The table below gives calculated values of the shear modulus and longitudinal speed of sound for 8 crystals that contain lithium. All calculations used SevenNet-l3i5 as implemented in SevenNet.

| crystal | structure | shear modulus (GPa) | longitudinal speed of sound (km/s) |
|---|---|---|---|
| CaLiAlAu | F-43m | 13 | 3.40 |
| Li2BiAsF12 | P-1 | 13 | 2.91 |
| LiCuO2 | C2/m | 37 | 5.63 |
| Li11Co2 | I-43m | 14 | 5.31 |
| LiScO2 | R-3m | 57 | 7.57 |
| Li2S | P6_3/mmc | 11 | 5.61 |
| LiBiO3 | R-3 | 17 | 3.57 |
| LiAlSn2O6 | R3 | 77 | 6.63 |

There is a clear tendency for the shear modulus to be higher in crystals whose longitudinal speed of sound is higher. For Li2S and LiBiO3, the trend does not hold: the longitudinal speed of sound is 5.61 km/s for Li2S and 3.57 km/s for LiBiO3, whereas the shear modulus is 11 GPa and 17 GPa, respectively, so the shear modulus of Li2S is lower. The 4 crystals that contain oxygen have a mean longitudinal speed of sound of 5.85 km/s, compared with 4.31 km/s for the rest. LiScO2 shows the highest longitudinal speed of sound in the set, 7.57 km/s, and Li2BiAsF12 the lowest, 2.91 km/s.